**Results for point defects in crystals that contain ruthenium: density of states near the Fermi level and maximum shift of a host atom**

Listed below are the density of states near the Fermi level and maximum shift of a host atom of 6 point defects in crystals that contain ruthenium, as calculated with r2SCAN in VASP.

```
crystal     crystal structure                                                defect  DOS within 0.4 eV of the Fermi level (states/eV per atom)  max. shift of a host atom (Å)
TiNbAl2Ru4             P4/mmm            Al vacancy (site 1 of 2), cell of 31 atoms                                                        0.7                           0.04
Al3CuRu                  I4mm                      H interstitial, cell of 26 atoms                                                        0.3                           0.28
RuTe2                    Pa-3                      O interstitial, cell of 25 atoms                                                        0.1                           0.58
Ir5Ru3                   Amm2     Ru-on-Ir antisite (site 3 of 3), cell of 32 atoms                                                        1.0                           0.01
MgRuN2                    R3m                          Mg vacancy, cell of 27 atoms                                                        0.5                           0.30
Al3Ru2                 I4/mmm  Al vacancy (next to 9 Al and 5 Ru), cell of 24 atoms                                                        0.4                           0.20
```

On the whole, a higher density of states near the Fermi level tends to come with a smaller maximum shift of a host atom. This does not hold for the Mg vacancy in MgRuN2 and the H interstitial in Al3CuRu. The density of states near the Fermi level of the Mg vacancy in MgRuN2 is higher (0.5 states/eV per atom against 0.3 states/eV per atom), but its maximum shift of a host atom of 0.30 Å is larger than the 0.28 Å of the H interstitial in Al3CuRu. The O interstitial in RuTe2 has the largest maximum shift of a host atom of all entries (0.58 Å), while the Ru-on-Ir antisite in Ir5Ru3 has the smallest (0.01 Å).